Here you will find calculated values of the distance to the site's neighbours and substitution energy for 9 point defects in crystals that contain gold. The calculations were done with PET-OMat-S in UPET 0.3.1.

```
crystal,crystal structure,defect,mean distance to neighbours (Å),substitution energy (eV)
Au2P3,C2/m,"Ag-doped, cell of 30 atoms",2.4213,0.32
CuAu,P4/mmm,"Ni-doped, cell of 32 atoms",2.7605,0.29
BaLaAuSi3,Amm2,"Bi-doped, cell of 24 atoms",2.8245,0.31
MgAu,CsCl type,"Pd-doped, cell of 32 atoms",2.8314,-0.25
AgAu3,Cu3Au type,"Pd-doped, cell of 32 atoms",2.9133,-0.12
TiAu,P4/nmm,"Nb-doped, cell of 32 atoms",3.0178,0.53
LiAuSn2,P-3m1,"Cd-doped, cell of 36 atoms",3.0414,0.73
Zr3Au,Pm-3n,"Ag-doped, cell of 32 atoms",3.1092,1.31
ThAu,Cmcm,"Ba-doped, cell of 24 atoms",3.3005,0.81
```

The highest substitution energy in the table belongs to Ag-doped Zr3Au, at 1.31 eV. The lowest belongs to Pd-doped MgAu, at -0.25 eV. Looking at the distance to the site's neighbours and the substitution energy side by side, the two tend to rise together. Pd-doped MgAu and Ag-doped Au2P3 go against this tendency. The distance to the site's neighbours of Pd-doped MgAu (2.8314 Å) is larger than that of Ag-doped Au2P3 (2.4213 Å), yet its substitution energy (-0.25 eV) is lower than the substitution energy of Ag-doped Au2P3 (0.32 eV). The defects are neutral, and their energies are for atoms exchanged with the pure elements.